The table below lists the mean nearest-neighbour distance, formation energy and band gap of 12 crystals that contain oxygen. All values were calculated with PBE+D4 in CP2K.

| crystal | mean nearest-neighbour distance (Å) | formation energy (eV/atom) | band gap (eV) |
|---|---|---|---|
| In3Cu5O4 (C2/m) | 2.003 | -0.376 | 0.000 |
| AgBiO2 (P4mm) | 2.311 | -0.631 | 0.000 |
| Cu2BiSbO4 (P2_1/m) | 2.075 | -0.679 | 0.439 |
| LiAuO2 (C2/c) | 1.991 | -0.878 | 1.177 |
| Na5In3O4 (I4/mmm) | 2.290 | -0.908 | 0.000 |
| BiAsO4 (P2_1/c) | 1.837 | -1.171 | 3.061 |
| BaInIO2 (Cmcm) | 2.487 | -1.944 | 2.191 |
| CaLiO2 (P4/mmm) | 2.053 | -2.018 | 0.000 |
| Li2AlGaO4 (Pc) | 1.844 | -2.432 | 4.016 |
| MgO (P6_3/mmc) | 2.032 | -2.588 | 3.148 |
| SrO (P6_3/mmc) | 2.482 | -2.729 | 2.665 |
| SrO (rock salt) | 2.599 | -2.811 | 3.403 |

When the crystals were compared, those with a larger band gap mostly had a lower formation energy. LiAuO2 and CaLiO2 went against this. With 1.177 eV, LiAuO2 had a larger band gap than CaLiO2, which had 0.000 eV. Even so, the formation energy of LiAuO2, -0.878 eV/atom, was higher than that of CaLiO2, -2.018 eV/atom. Another exception was Cu2BiSbO4 compared with Na5In3O4. With 0.439 eV, Cu2BiSbO4 had the larger band gap (against 0.000 eV for Na5In3O4), yet we obtained a higher formation energy for Cu2BiSbO4, -0.679 eV/atom against -0.908 eV/atom.